Calculated band gap and surface energy of films with (100) faces that contain lead

Here we look at 12 films with (100) faces that contain lead. For each of them the table gives the band gap and surface energy, calculated with PBEsol in Quantum ESPRESSO.

\begin{tabular}{lrrrr}
\hline
crystal & crystal structure & film & band gap (eV) & surface energy (J/m²) \\
\hline
Pb5TeSe4(100) & C2/m & 12.6 Å & 0.648 & 0.457 \\
PbClF(100) & P4/nmm & 4.1 Å & 3.754 & 0.217 \\
Pb3O4(100) & Pbam & 17.0 Å & 1.137 & 0.301 \\
Pb5Se3S2(100) & I4/mmm & 6.4 Å & 0.000 & 0.594 \\
Pb5TeSe2S2(100) & I4mm & 8.6 Å & 0.759 & 0.293 \\
Ba2PbAs2(100) & Cmc2\_1 & 6.7 Å & 0.428 & 0.661 \\
PbHBrO(100) & Pnma & 7.3 Å & 2.854 & 0.324 \\
MgPb(100) & Pmma & 13.3 Å & 0.000 & 0.471 \\
Sc3Pb(100) & I4/mmm & 6.5 Å & 0.000 & 1.242 \\
Sn4PbSe5(100) & I4/mmm & 4.2 Å & 1.155 & 0.251 \\
ZnPbPF(100) & P4/nmm & 4.0 Å & 1.440 & 0.472 \\
RuPbO4(100) & P-42\_1m & 4.7 Å & 0.254 & 0.498 \\
\hline
\end{tabular}

The surface energy and the band gap tend to move in opposite directions: where the surface energy is higher, the band gap is mostly smaller. The tendency is not without exceptions. Compare Ba2PbAs2(100) with MgPb(100): the surface energy of Ba2PbAs2(100), 0.661 J/m², is higher than the 0.471 J/m² of MgPb(100), and yet the band gap of Ba2PbAs2(100), 0.428 eV, is larger than that of MgPb(100), 0.000 eV.